The table lists the distance to the site's neighbours and maximum gap near the Fermi level of 11 point defects in crystals that contain gallium. All values were calculated with PBEsol in the unnamed code.

| crystal | crystal structure | defect | mean distance to neighbours (Å) | max. gap near the Fermi level (eV) |
|---|---|---|---|---|
| Ga2InP3 | I-4m2 | Sn-doped, cell of 30 atoms | 2.530 | 1.053 |
| AlGaInP3 | P3m1 | Mg-doped, +1% biaxial strain in the (0001) plane, cell of 24 atoms | 2.490 | 0.989 |
| GaAgTe2 | I-42d | Zn-doped, cell of 32 atoms | 2.617 | 0.321 |
| Ga7As3P4 | R3 | Zn-doped, cell of 28 atoms | 2.376 | 1.156 |
| Ga2O3 | C2/m | As-doped, cell of 30 atoms | 1.954 | 1.599 |
| Ga2AsP | P-4m2 | Si-doped, cell of 32 atoms | 2.368 | 0.980 |
| GaAs | wurtzite | Cl-doped, cell of 48 atoms | 2.686 | 0.325 |
| Al2GaIn2P5 | R3m | Si-doped, cell of 40 atoms | 2.286 | 0.891 |
| AlGa3O6 | R3 | 8.33% Ge | 2.037 | 2.879 |
| GaP | zinc blende | 25% Ge | 2.405 | 0.438 |
| AlGaIn2P4 | Pm | 12.5% Si | 2.493 | 0.756 |

In most cases a larger distance to the site's neighbours goes with a smaller maximum gap near the Fermi level. This is a tendency, not a law. Compare Sn-doped Ga2InP3 and Si-doped Al2GaIn2P5. The distance to the site's neighbours of Sn-doped Ga2InP3 is larger: 2.530 Å against 2.286 Å. But its maximum gap near the Fermi level is larger: 1.053 eV against 0.891 eV. Of all entries, AlGa3O6 with 8.33% Ge has the largest maximum gap near the Fermi level: 2.879 eV. At the other end is Zn-doped GaAgTe2, with 0.321 eV.